Calculated formation energy, Debye temperature and longitudinal speed of sound for crystals of space group Imm2

So what's in the table: 10 crystals of space group Imm2, with formation energy, Debye temperature and longitudinal speed of sound for each, worked out using MACE-MPA-0 in MACE.

| crystal | formation energy (eV/atom) | elastic Debye temperature (K) | longitudinal speed of sound (km/s) |
|---|---|---|---|
| HfNb3O8 | −2.85 | 496 | 7.0 |
| Al4GaP5 | −0.59 | 490 | 7.5 |
| Co3PtRuSi10 | −0.44 | 312 | 5.9 |
| Co2Ni2RuSi10 | −0.42 | 426 | 6.9 |
| CdHg2Se2S | −0.34 | 152 | 3.0 |
| Al3CoCu3 | −0.20 | 381 | 5.4 |
| PdRh7Mo | −0.09 | 446 | 6.0 |
| Fe2CoNi2 | −0.02 | 444 | 5.7 |
| La3Lu | 0.03 | 136 | 2.6 |
| Co3NiRh | 0.04 | 484 | 6.0 |

In most cases, a crystal with a higher longitudinal speed of sound also has a higher Debye temperature. It doesn't hold for Co2Ni2RuSi10 compared with PdRh7Mo. Its longitudinal speed of sound is higher (6.9 km/s against 6.0 km/s), yet its Debye temperature, at 426 K, is lower than that of PdRh7Mo, at 446 K. The range of longitudinal speed of sound runs from 2.6 km/s for La3Lu up to 7.5 km/s for Al4GaP5.